**Films that contain mercury: ionisation energy and band gap**

This page lists the ionisation energy and band gap of 14 films that contain mercury. I calculated all values with PBEsol in Quantum ESPRESSO.

<table>
<tr><th>crystal</th><th>crystal structure</th><th>film</th><th>ionisation energy (eV)</th><th>band gap (eV)</th></tr>
<tr><td>Mg2Cd2HgS5(11-20)</td><td>R3m</td><td>8.2 Å</td><td>6.01</td><td>1.75</td></tr>
<tr><td>ZnHgS2(11-20)</td><td>P3m1</td><td>5.9 Å</td><td>5.99</td><td>1.80</td></tr>
<tr><td>Zn4HgS5(11-20)</td><td>R3m</td><td>3.8 Å</td><td>5.99</td><td>2.25</td></tr>
<tr><td>Zn3Hg3Se4S2(100)</td><td>–</td><td>11 Å, S at the surface</td><td>5.67</td><td>0.89</td></tr>
<tr><td>ZnHgSe2(11-20)</td><td>P3m1</td><td>8.3 Å</td><td>5.63</td><td>1.22</td></tr>
<tr><td>CdHgS2(10-10)</td><td>P6_3mc</td><td>3.6 Å</td><td>5.55</td><td>1.16</td></tr>
<tr><td>HgS(110)</td><td>zinc blende</td><td>4.2 Å</td><td>5.51</td><td>1.16</td></tr>
<tr><td>MgHg4S5(100)</td><td>I-4m2</td><td>6.2 Å</td><td>5.45</td><td>0.83</td></tr>
<tr><td>MgZnHgTe3(11-20)</td><td>P3m1</td><td>9.0 Å</td><td>5.32</td><td>1.44</td></tr>
<tr><td>Cd3HgTe4(010)</td><td>Cm</td><td>9.2 Å</td><td>5.31</td><td>1.36</td></tr>
<tr><td>Hg2TeSe(11-20)</td><td>R3m</td><td>4.5 Å</td><td>5.14</td><td>1.18</td></tr>
<tr><td>HgCdTe2(11-20)</td><td>R3m</td><td>9.2 Å</td><td>5.06</td><td>0.93</td></tr>
<tr><td>CdHg2Te3(010)</td><td>Imm2</td><td>13.8 Å</td><td>5.00</td><td>0.56</td></tr>
<tr><td>KHgSb(11-20)</td><td>P6_3/mmc</td><td>9.6 Å</td><td>3.93</td><td>0.78</td></tr>
</table>

Where the ionisation energy is higher, the band gap is usually larger too. Zn3Hg3Se4S2(100) does not fit the trend. Compared with Cd3HgTe4(010), its ionisation energy is higher (5.67 eV against 5.31 eV), while its band gap is smaller (0.89 eV against 1.36 eV).

CdHgS2(10-10) and MgZnHgTe3(11-20) likewise do not fit. Of the two, CdHgS2(10-10) has the higher ionisation energy, 5.55 eV as opposed to 5.32 eV, yet I get a band gap of 1.16 eV for CdHgS2(10-10), which is smaller than the 1.44 eV of MgZnHgTe3(11-20). Mean band gap: 1.52 eV for the 5 crystals that contain zinc, 1.08 eV for all others. Of all entries, Zn4HgS5(11-20) has the largest band gap, at 2.25 eV, and CdHg2Te3(010) has the smallest, at 0.56 eV.